The table lists the volume per atom and density of 8 crystals that contain copper, calculated with MACE-MPA-0 in MACE. The formula alone fixes the mean atomic mass, so this column is not a calculated result.

```
crystal     structure  mean atomic mass (u)  volume per atom (Å³)  density (g/cm³)
Co9Cu            Amm2                    59                  11.0            8.987
Al2Co3Cu3        Amm2                    53                  11.8            7.415
Na3LiCu4O4       Imm2                    33                  15.0            3.645
Al2Cu            P2/m                    39                  14.5            4.484
Al2Ni5Cu       I4/mmm                    51                  11.4            7.453
TaCuS3           Pnma                    68                  20.6            5.483
Al6NiCu         P-6m2                    36                  15.1            3.913
Cu2AgRu        P4/mmm                    84                  14.0            9.984
```

The largest volume per atom belongs to TaCuS3 (20.6 Å³), the smallest to Co9Cu (11.0 Å³). Ranking the crystals by volume per atom and by density gives broadly opposite orders, with a larger volume per atom usually meaning a lower density. Counter to this tendency, the density of TaCuS3 (5.483 g/cm³) is higher than that of Na3LiCu4O4 (3.645 g/cm³), even though the volume per atom of TaCuS3 is larger (20.6 Å³ vs 15.0 Å³). The higher density of TaCuS3 comes from the mass of its atoms. They average 68 u, compared with 33 u in Na3LiCu4O4, which outweighs the larger volume per atom of TaCuS3.